For 11 crystals of space group Cm, the table reports the band gap and volume per atom. These are calculated values: the unnamed code was used with PBE throughout.

| crystal | band gap (eV) | volume per atom (Å³) |
|---|---|---|
| Be3Br | 0.00 | 15.5 |
| Al6N | 0.00 | 15.5 |
| TiSn2O6 | 1.87 | 12.8 |
| NiO | 2.72 | 9.6 |
| Sb | 0.00 | 35.1 |
| Hf2O3 | 0.64 | 13.3 |
| MgZn7O8 | 1.03 | 12.3 |
| NiPdIrWMo | 0.00 | 14.7 |
| ScAlN2 | 2.19 | 12.1 |
| Sr3HfBi | 0.00 | 38.9 |
| Sn4SeS3 | 0.63 | 26.5 |

Hf2O3 and Sn4SeS3 have nearly the same band gap (0.64 eV and 0.63 eV), but clearly different values of the volume per atom: 13.3 Å³ and 26.5 Å³. Crystals with a larger band gap mostly have a smaller volume per atom, though not in every case. Not every pair follows the trend. Sn4SeS3, whose band gap is larger than that of NiPdIrWMo (0.63 eV versus 0.00 eV), has a volume per atom of 26.5 Å³, which is larger than the 14.7 Å³ found for NiPdIrWMo. Averaged over the 4 crystals that contain oxygen, the band gap is 1.57 eV. For the remaining crystals the mean is 0.40 eV.

It is common for PBE to give band gaps that are smaller than those found in measurements.